Single layers that contain selenium: calculated electron affinity, minimum direct gap and mean nearest-neighbour distance

Using SIESTA 5.4.2 with LDA, I calculated the electron affinity, minimum direct gap and mean nearest-neighbour distance of 15 single layers that contain selenium, as listed below.

```json
[
  {"crystal": "Al2SeS", "electron affinity (eV)": 4.1, "minimum direct gap (eV)": 2.647, "mean nearest-neighbour distance (Å)": 2.3748},
  {"crystal": "Ti2Tl2AsPSe10", "electron affinity (eV)": 5.1, "minimum direct gap (eV)": 0.921, "mean nearest-neighbour distance (Å)": 2.4308},
  {"crystal": "Ga6Se5S", "electron affinity (eV)": 3.7, "minimum direct gap (eV)": 2.380, "mean nearest-neighbour distance (Å)": 2.4115},
  {"crystal": "PtSnSe4", "electron affinity (eV)": 5.0, "minimum direct gap (eV)": 1.237, "mean nearest-neighbour distance (Å)": 2.5543},
  {"crystal": "Ge2Bi2Se5", "electron affinity (eV)": 5.0, "minimum direct gap (eV)": 0.844, "mean nearest-neighbour distance (Å)": 2.8203},
  {"crystal": "GaIn2Se3", "electron affinity (eV)": 4.2, "minimum direct gap (eV)": 1.954, "mean nearest-neighbour distance (Å)": 2.5072},
  {"crystal": "WSe2", "electron affinity (eV)": 3.7, "minimum direct gap (eV)": 1.769, "mean nearest-neighbour distance (Å)": 2.5360},
  {"crystal": "Sn2SeS3", "electron affinity (eV)": 5.5, "minimum direct gap (eV)": 1.036, "mean nearest-neighbour distance (Å)": 2.5993},
  {"crystal": "NaSbTeSe", "electron affinity (eV)": 4.6, "minimum direct gap (eV)": 0.319, "mean nearest-neighbour distance (Å)": 2.7633},
  {"crystal": "WMoSe4", "electron affinity (eV)": 4.0, "minimum direct gap (eV)": 1.620, "mean nearest-neighbour distance (Å)": 2.5296},
  {"crystal": "Bi2Se3", "electron affinity (eV)": 5.4, "minimum direct gap (eV)": 1.304, "mean nearest-neighbour distance (Å)": 2.8951},
  {"crystal": "W2MoSe6", "electron affinity (eV)": 3.9, "minimum direct gap (eV)": 1.629, "mean nearest-neighbour distance (Å)": 2.5317},
  {"crystal": "ZrPtSnSe6", "electron affinity (eV)": 5.2, "minimum direct gap (eV)": 0.967, "mean nearest-neighbour distance (Å)": 2.5707},
  {"crystal": "In4Te2SeS", "electron affinity (eV)": 4.4, "minimum direct gap (eV)": 1.504, "mean nearest-neighbour distance (Å)": 2.6468},
  {"crystal": "Ga2SeS", "electron affinity (eV)": 3.7, "minimum direct gap (eV)": 2.487, "mean nearest-neighbour distance (Å)": 2.3885}
]
```

The electron affinity and the minimum direct gap tended to move in opposite directions: where the electron affinity was larger, the minimum direct gap was mostly smaller. This did not hold for Bi2Se3 compared with NaSbTeSe. With a larger electron affinity of 5.4 eV against 4.6 eV, Bi2Se3 still had a larger minimum direct gap, 1.304 eV against 0.319 eV. The comparison of Al2SeS with WSe2 was one more case that did not follow the trend. The electron affinity was larger for Al2SeS, at 4.1 eV compared with 3.7 eV for WSe2, yet the minimum direct gap of Al2SeS was larger, at 2.647 eV compared with 1.769 eV.